This brief covers 8 point defects in crystals that contain silicon. Their defect formation energy, maximum shift of a host atom, density of states near the Fermi level and outward shift of the neighbours were calculated with PBEsol, run in the unnamed code.

```
crystal     crystal structure                                                             defect  defect formation energy (eV)  max. shift of a host atom (Å)  DOS within 0.4 eV of the Fermi level (states/eV per atom)  mean outward shift of neighbours (Å)
Si4Sn3C3                  R3m                          C vacancy (site 3 of 3), cell of 29 atoms                          -2.5                           1.22                                                       0.20                                -1.222
CoNiSi2                Pmc2_1         Si vacancy (next to 2 Co, 4 Ni and 2 Si), cell of 31 atoms                           3.3                           0.14                                                       0.47                                -0.007
Ta5Si3               P6_3/mcm                                       Si vacancy, cell of 31 atoms                           2.3                           0.25                                                       0.63                                -0.005
Ti3NbSi3Ge                 Pm                  Si-on-Ti antisite (site 3 of 3), cell of 32 atoms                           1.3                           0.26                                                       0.55                                 0.013
Ti4Si5Ge3                  C2                  Ti-on-Ge antisite (site 3 of 3), cell of 36 atoms                           0.6                           0.15                                                       0.44                                 0.015
Al7Si                  P4/mmm                                Al-on-Si antisite, cell of 32 atoms                          -0.3                           0.03                                                       0.37                                 0.017
LaMnSi2                  Cmcm                         Si vacancy (3-fold site), cell of 31 atoms                           1.3                           0.13                                                       0.58                                 0.029
ZrTi3Si8                 Amm2  Ti-on-Si antisite (next to 4 Si, 2 Ti and 2 Zr), cell of 36 atoms                           1.4                           0.13                                                       0.38                                 0.044
```

Values of defect formation energy range from -2.5 eV for the C vacancy in Si4Sn3C3 to 3.3 eV for the Si vacancy in CoNiSi2. On the whole, the defect formation energy rises with the density of states near the Fermi level. The Si vacancy in LaMnSi2 and the Si vacancy in CoNiSi2 run against this: the Si vacancy in LaMnSi2 has the higher density of states near the Fermi level (0.58 states/eV per atom against 0.47 states/eV per atom), yet its defect formation energy is lower, 1.3 eV against 3.3 eV. Only neutral defects are considered, with atoms exchanged with the pure elements.